# Calculated distance to the site's neighbours and change in volume per atom of point defects in crystals that contain boron

The table below lists the distance to the site's neighbours and change in volume per atom of 17 point defects in crystals that contain boron, all of which I calculated with PET-OMAD-S in UPET 0.3.1.

```
crystal,crystal structure,defect,mean distance to neighbours (Å),change in volume (%)
B4AsN3,P3m1,16.7% C,1.58,12.6
B,R-3m,"Sn-doped, cell of 48 atoms",2.14,5.3
HfB2,P6/mmm,"Se-doped, cell of 24 atoms",2.06,5.0
AlAg2BS4,I-4,"Zn-doped, cell of 40 atoms",2.28,2.6
Nb5Ge3B,P6_3/mcm,16.7% Sb,2.95,2.4
AlB4PN4,R3m,"Zn-doped, cell of 40 atoms",1.80,1.9
Ga3BP4,R3m,25% Si,2.25,1.4
YB4,P4/mbm,"La-doped, cell of 40 atoms",2.84,1.2
AlBP2,C2/m,12.5% Ge,2.03,0.9
SiB3,Imma,"S-doped, cell of 32 atoms",1.91,0.7
BP,Imm2,"As-doped, −1.2% biaxial strain in the (110) plane, cell of 32 atoms",2.03,0.5
LuOs3B2,P6/mmm,"Pt-doped, cell of 36 atoms",2.21,0.2
Sc2Nb2BC,Cm,25% Hf,2.30,-0.5
CrB,Cmcm,"C-doped, cell of 24 atoms",1.73,-0.6
V5SiB2,I4/mcm,"O-doped, cell of 32 atoms",2.09,-0.6
WMoB4,P-6m2,16.7% V,2.30,-0.8
ZrB2,P6/mmm,"V-doped, cell of 24 atoms",2.46,-2.8
```

The distance to the site's neighbours ranges from 1.58 Å for B4AsN3 with 16.7% C to 2.95 Å for Nb5Ge3B with 16.7% Sb. For these crystals, knowing the change in volume per atom does not tell me much about the distance to the site's neighbours.